This section reports calculated maximum shift of a host atom and outward shift of the neighbours for 13 silicon vacancies. All values come from Tersoff calculations carried out in LAMMPS 22 Jul 2025.

| crystal | crystal structure | defect | max. shift of a host atom (Å) | mean outward shift of neighbours (Å) |
|---|---|---|---|---|
| Si3C | Imm2 | Si vacancy (site 2 of 3), cell of 39 atoms | 0.37 | 0.29 |
| Si11Ge | Cm | Si vacancy (site 3 of 11), cell of 35 atoms | 0.24 | 0.21 |
| Si4Ge | Imma | Si vacancy (site 2 of 4), cell of 29 atoms | 0.23 | 0.18 |
| Si13Ge3 | Cm | Si vacancy (site 2 of 13), cell of 31 atoms | 0.20 | 0.17 |
| SiGe | Cm | Si vacancy (site 3 of 5), cell of 29 atoms | 0.27 | 0.16 |
| Si9Ge5 | Cm | Si vacancy (site 6 of 9), cell of 27 atoms | 0.21 | 0.15 |
| SiGe3 | P3m1 | Si vacancy, cell of 35 atoms | 0.16 | 0.15 |
| Si2Ge | C2/m | Si vacancy (site 3 of 4), cell of 23 atoms | 0.23 | 0.11 |
| Si3Ge5 | Cm | Si vacancy (site 1 of 6), cell of 31 atoms | 0.13 | 0.11 |
| Si9C | R3m | Si vacancy (site 3 of 9), cell of 39 atoms | 0.08 | -0.04 |
| Si7C | Amm2 | Si vacancy (site 2 of 5), cell of 31 atoms | 1.69 | -0.50 |
| Si5Ge2 | Cm | Si vacancy (site 1 of 10), cell of 27 atoms | 1.90 | -0.54 |
| Si9Ge | R3m | Si vacancy (site 7 of 9), cell of 39 atoms | 2.53 | -0.62 |

At 0.29 Å, the outward shift of the neighbours of the Si vacancy in Si3C exceeds that of every other entry, and at -0.62 Å, the outward shift of the neighbours of the Si vacancy in Si9Ge is below all the rest. Within this set, knowing the outward shift of the neighbours of a crystal says little about its maximum shift of a host atom.